**Crystals of space group I4/mmm, with calculated volumes per atom**

Using VASP 6.6.1 and PBE, the volumes per atom were calculated for 12 crystals of space group I4/mmm. The results are tabulated below. Unlike the other columns, the mean atomic mass is obtained from the formula rather than from the calculations.

```
crystal	volume per atom (Å³)	mean atomic mass (u)
DyNiB4	10.04	44.07
TiNb2N3	10.42	45.95
TaMn4Al8	13.86	47.43
Mg3Br4F2	26.13	47.84
ZrHf2Si2N5	10.96	57.44
Ta2Nb2Co4Si7	13.11	65.34
Cd4CCl4	20.01	67.05
Hf2V2Pd4Si7	15.11	72.08
Cu3AuBr4	21.24	88.40
Hf4WN5	11.38	96.78
Ca2HgSn	28.54	99.86
Cs5Sr2Sb3	50.18	120.51
```

Among the crystals listed, Cs5Sr2Sb3 has the largest volume per atom, at 50.18 Å³, while DyNiB4 has the smallest, at 10.04 Å³. There is a general tendency for the volume per atom to increase along with the mean atomic mass, with some departures from it.

The trend does not hold for Hf4WN5 and Mg3Br4F2. Although the mean atomic mass of Hf4WN5 is higher (96.78 u compared with 47.84 u), its volume per atom of 11.38 Å³ is smaller than the 26.13 Å³ of Mg3Br4F2. Splitting the table by whether the crystals contain nitrogen gives mean volumes per atom of 10.92 Å³ for those 3 and 22.02 Å³ for the rest.